**Point defects in crystals that contain selenium: change in volume per atom, substitution energy and distance to the site's neighbours**

The table lists the change in volume per atom, substitution energy and distance to the site's neighbours of 15 point defects in crystals that contain selenium, which we calculate with r2SCAN in the unnamed plane-wave code.

| crystal | crystal structure | defect | change in volume (%) | substitution energy (eV) | mean distance to neighbours (Å) |
|---|---|---|---|---|---|
| Zn6Se5S | P3m1 | N-doped, cell of 48 atoms | −2.0 | 3.685 | 1.98 |
| Ag2SeO4 | Fddd | Li-doped, cell of 28 atoms | −2.5 | −3.244 | 2.40 |
| Zn2CdHgSe2S2 | Pm | Li-doped, cell of 32 atoms | −2.1 | −1.323 | 2.44 |
| CdCu2SnSe4 | I-42m | As-doped, cell of 32 atoms | −0.2 | 1.055 | 2.47 |
| Zn2HgTe2Se | Cm | Al-doped, +4.5% biaxial strain in the (10-10) plane, cell of 24 atoms | −0.5 | −0.445 | 2.54 |
| CdAg2SnSe2S2 | Fmm2 | As-doped, cell of 32 atoms | 0.4 | 1.516 | 2.57 |
| CdHgTeSe | P3m1 | Al-doped, cell of 36 atoms | −0.3 | −0.154 | 2.59 |
| CuRh2Se4 | spinel | Bi-doped, cell of 28 atoms | 1.2 | 0.897 | 2.66 |
| ScInSe2 | R3m | P-doped, cell of 28 atoms | −0.1 | 1.572 | 2.67 |
| InAg2BSe4 | I-4 | Tl-doped, cell of 32 atoms | 0.6 | 1.093 | 2.69 |
| AlAgSe2 | I2_12_12_1 | Cd-doped, −1.5% biaxial strain in the (100) plane, cell of 32 atoms | 1.3 | 0.841 | 2.73 |
| Mo3Se4 | R-3 | Ti-doped, cell of 28 atoms | −0.2 | −1.549 | 2.77 |
| InCuSe2 | I-42d | Ca-doped, cell of 32 atoms | 4.4 | −1.914 | 2.79 |
| In2SeS2 | I4_1md | Po-doped, cell of 40 atoms | 2.1 | 0.899 | 2.89 |
| Li2Se | antifluorite | I-doped, cell of 48 atoms | 2.0 | 2.634 | 2.90 |

Across the table, the substitution energy gives no clear guide to the change in volume per atom. Of all entries, N-doped Zn6Se5S has the highest substitution energy, at 3.685 eV, and Li-doped Ag2SeO4 has the lowest, at −3.244 eV.

Defect energies refer to neutral defects, with atoms exchanged with the pure elements.